### Computed volume per atom, maximum atomic spin moment, degree of spin polarisation near the Fermi level and density for crystals of space group P3m1 that contain gold

Listed below are the volume per atom, maximum atomic spin moment, degree of spin polarisation near the Fermi level and density of 9 crystals of space group P3m1 that contain gold, as calculated with PBEsol using VASP.

| crystal | volume per atom (Å³) | max. spin moment of an atom (μB) | degree of spin polarisation (%) | density (g/cm³) |
|---|---|---|---|---|
| In3CoAu2 | 19.34 | 1.447 | 40.95 | 11.41 |
| Fe3CoAu2 | 13.49 | 2.682 | 71.18 | 12.73 |
| InCoAu2 | 16.51 | 1.499 | 64.12 | 14.27 |
| InNi2Au2 | 15.45 | 0.605 | 46.67 | 13.46 |
| NiAuPd2 | 14.32 | 0.761 | 62.89 | 13.58 |
| Mn3Au2PtSb3 | 20.65 | 4.095 | 1.46 | 10.00 |
| In2CoAu | 18.60 | 1.339 | 61.99 | 10.84 |
| AlCoAu | 13.97 | 0.918 | 35.28 | 11.21 |
| In2Co2NiAu | 14.30 | 0.880 | 41.94 | 11.68 |

Where the density is higher, the degree of spin polarisation near the Fermi level is mostly higher too. One deviation from the trend is found when In3CoAu2 is compared with In2CoAu: with a higher density (11.41 g/cm³ against 10.84 g/cm³), In3CoAu2 nevertheless has a degree of spin polarisation near the Fermi level that is lower (40.95 % against 61.99 %). With 71.18 %, Fe3CoAu2 has the highest degree of spin polarisation near the Fermi level of all crystals in the table, whereas the degree of spin polarisation near the Fermi level of Mn3Au2PtSb3 is lowest, at 1.46 %.